Here are 13 crystals that contain carbon, each with its shear modulus, Debye temperature and longitudinal speed of sound. None of these numbers is measured. They come from PET-OMat-S calculations that I ran in UPET 0.3.1. Whether each of these crystals can be made is not something these calculations reveal, and some of them are known only on paper.

| crystal | shear modulus (GPa) | elastic Debye temperature (K) | longitudinal speed of sound (km/s) |
|---|---|---|---|
| Ta3Nb2WC6 (P-62m) | 137.5 | 501 | 6.3 |
| Lu2MgC2 (P-3m1) | 46.3 | 311 | 4.5 |
| Ta3MoC4 (Pm-3m) | 180.9 | 557 | 6.6 |
| Nb4V2C3 (P-3m1) | 64.3 | 426 | 6.4 |
| Hf2Nb3C2N3 (C2/m) | 136.9 | 541 | 6.6 |
| SnC3 (P-4m2) | 98.6 | 608 | 7.3 |
| TiIn3C3 (P6_3/mmc) | 29.4 | 285 | 4.6 |
| Ta2CrC3 (P-3m1) | 170.1 | 570 | 6.4 |
| CrC (rock salt) | 178.3 | 863 | 9.1 |
| Hf3Nb3C2N4 (C2/m) | 139.5 | 529 | 6.5 |
| Mn6Co2CN (P4/mmm) | 58.0 | 424 | 5.1 |
| Zr2Nb3C2N3 (R3m) | 139.4 | 630 | 7.7 |
| Hf2NbCN2 (P3m1) | 144.6 | 515 | 6.2 |

The longitudinal speed of sound and the Debye temperature largely move in step: the higher the one, the higher the other, as a rule. Nb4V2C3 and Hf2NbCN2 break the pattern. With 6.4 km/s, Nb4V2C3 has the higher longitudinal speed of sound (against 6.2 km/s for Hf2NbCN2), while its Debye temperature of 426 K is lower than the 515 K of Hf2NbCN2. I found another exception in Hf2Nb3C2N3 and Ta2CrC3. Although Hf2Nb3C2N3 has the higher longitudinal speed of sound of the two, 6.6 km/s versus 6.4 km/s, its Debye temperature is lower: 541 K against 570 K for Ta2CrC3. If I sort the table by longitudinal speed of sound, CrC comes out on top at 9.1 km/s and Lu2MgC2 at the bottom at 4.5 km/s.